### Aluminium-doped crystals: maximum gap near the Fermi level and change in volume per atom

This table covers 11 aluminium-doped crystals. Its columns give the maximum gap near the Fermi level and change in volume per atom. The numbers come from r2SCAN calculations run in the unnamed code.

```
crystal	crystal structure	defect	max. gap near the Fermi level (eV)	change in volume (%)
MnNiHO3	Cmc2_1	Al-doped, cell of 24 atoms	1.63	-1.387
HfSiC2	P3m1	Al-doped, cell of 32 atoms	1.22	0.886
Si4GeSn	P3m1	Al-doped, cell of 24 atoms	0.45	0.830
InP	wurtzite	Al-doped, cell of 48 atoms	1.20	-0.961
Si5Ge7Sn2	Imm2	Al-doped, cell of 28 atoms	0.32	0.704
Si12Ge3Sn	Cm	Al-doped, cell of 48 atoms	0.50	0.516
ZnCdO2	P-4m2	Al-doped, cell of 32 atoms	0.45	-0.722
In2S3	R-3c	Al-doped, cell of 30 atoms	1.15	-2.007
CO2	P3_121	Al-doped, cell of 54 atoms	6.90	4.750
GaCuO2	Pna2_1	Al-doped, cell of 32 atoms	0.36	-0.799
CdZnS2	R3m	Al-doped, cell of 32 atoms	1.60	1.431
```

Does the change in volume per atom depend on the maximum gap near the Fermi level here? The table gives no clear sign of it. Compare Al-doped MnNiHO3 and Al-doped CdZnS2. Their maximum gap near the Fermi level is almost the same, 1.63 eV and 1.60 eV. Their change in volume per atom is clearly different, −1.387 % and 1.431 %.